VASP was used to calculate the mean nearest-neighbour distance and formation energy of 15 crystals that contain germanium with r2SCAN, and the results were entered in the table. The mean atomic mass came from the formula alone and needed no calculation.

```
crystal,mean atomic mass (u),mean nearest-neighbour distance (Å),formation energy (eV/atom)
Ni4SiGe3 (Pm),60,2.31,-0.32
TiCo6Si2Ge4 (P-6m2),58,2.38,-0.28
Si2Ge3Sn (Cm),65,2.43,0.06
GeSn (NiAs type),96,2.90,0.30
Si3Ge5Pb2 (Imm2),86,2.47,0.16
Si5Ge3 (Amm2),45,2.38,0.01
SiGeSn2 (P2/m),85,2.57,0.19
Sr2SiGeO6 (P4/mmm),37,1.99,-2.75
NiGe (Pnma),66,2.32,-0.28
Ni6Pd2SiGe7 (Pm),69,2.35,-0.32
ZnGeO3 (Pnma),37,1.92,-1.71
Sr2CdGeO5 (Pmm2),49,2.07,-2.08
Ge11Sn (Cm),76,2.47,0.02
ZrTi2TaSi4Ge4 (C222),64,2.60,-0.41
Si2Ge9Sn (Cm),69,2.44,0.05
```

The mean nearest-neighbour distance ranged from 1.92 Å for ZnGeO3 to 2.90 Å for GeSn. Crystals with a higher mean atomic mass tended to have a larger mean nearest-neighbour distance as well. An exception was Ni6Pd2SiGe7: its mean atomic mass of 69 u was higher than the 64 u of ZrTi2TaSi4Ge4, yet its mean nearest-neighbour distance, 2.35 Å, was smaller than that of ZrTi2TaSi4Ge4, 2.60 Å. The calculations did not settle whether each of these crystals can be made. Some of them exist only on paper.